**Density of states near the Fermi level and formation energy computed for a set of crystals of space group Cm**

This table holds the density of states near the Fermi level and formation energy for 9 crystals of space group Cm. None of it is measured: the numbers were computed with r2SCAN, using GPAW. We list the mean atomic mass for reference only, since it comes from the formula and not from the calculations.

```
crystal    DOS within 0.2 eV of the Fermi level (states/eV per atom)  formation energy (eV/atom)  mean atomic mass (u)
Ti3Ge3SnC                                                       0.52                     −0.0998                    62
NbVW2Si5                                                        0.27                     −0.2426                    72
Sn5C3                                                           0.23                      0.9119                    79
Ni3SiSn3                                                        0.37                     −0.1575                    80
SiGe2Sn3                                                        0.03                      0.0838                    88
SiGe3Pb2                                                        0.08                      0.1818                   110
GePb2C                                                          0.14                      0.8810                   125
Ta5WN3                                                          0.43                     −0.8678                   126
Au3SiSn3                                                        0.33                     −0.0221                   139
```

If you sort by density of states near the Fermi level, you will see the formation energy fall as the density of states near the Fermi level rises for most of the crystals, though not for every one. For Sn5C3 and SiGe2Sn3 the rule breaks down. The density of states near the Fermi level is 0.23 states/eV per atom for Sn5C3 and 0.03 states/eV per atom for SiGe2Sn3, while the formation energy is 0.9119 eV/atom for Sn5C3 and 0.0838 eV/atom for SiGe2Sn3, so the formation energy of Sn5C3 is higher. No crystal in the table has a formation energy above that of Sn5C3 (0.9119 eV/atom) or below that of Ta5WN3 (−0.8678 eV/atom).